For 8 crystals that contain silicon, we calculated minimum optical phonon frequency and Poisson's ratio with PET-MAD-S 1.6 as implemented in UPET, and the results are collected below.

| crystal | structure | min. optical phonon at Γ (cm⁻¹) | Poisson's ratio |
|---|---|---|---|
| TaWSi2Ge2 | Amm2 | 138.7 | 0.1695 |
| TaSi4Ge4C | Cm | 55.9 | 0.3142 |
| TaSi4C5 | Imm2 | 139.3 | 0.2485 |
| Hf3WSi2 | C2 | 84.3 | 0.2355 |
| Si3As3N | P6_3/m | 62.4 | 0.2888 |
| VWSi2 | Pmmm | −125.9 | 0.3054 |
| TiSi | Pnma | 163.5 | 0.2196 |
| Si3Ge2SnN8 | Pm | 90.3 | 0.2853 |

Looking at the Poisson's ratio, TaSi4Ge4C sits at the top with 0.3142, while TaWSi2Ge2 is at the bottom with 0.1695. If you compare crystals two at a time, the one with the higher minimum optical phonon frequency mostly has the lower Poisson's ratio. Look at TaSi4Ge4C and VWSi2 to see that the rule is not strict: TaSi4Ge4C has a higher minimum optical phonon frequency (55.9 cm⁻¹ against −125.9 cm⁻¹), but a higher Poisson's ratio (0.3142 against 0.3054). TaWSi2Ge2 and TaSi4C5 have nearly the same minimum optical phonon frequency (138.7 cm⁻¹ and 139.3 cm⁻¹), but clearly different Poisson's ratios: 0.1695 against 0.2485.

In the table, a negative frequency marks an imaginary one. An imaginary frequency means the structure is not stable in this form.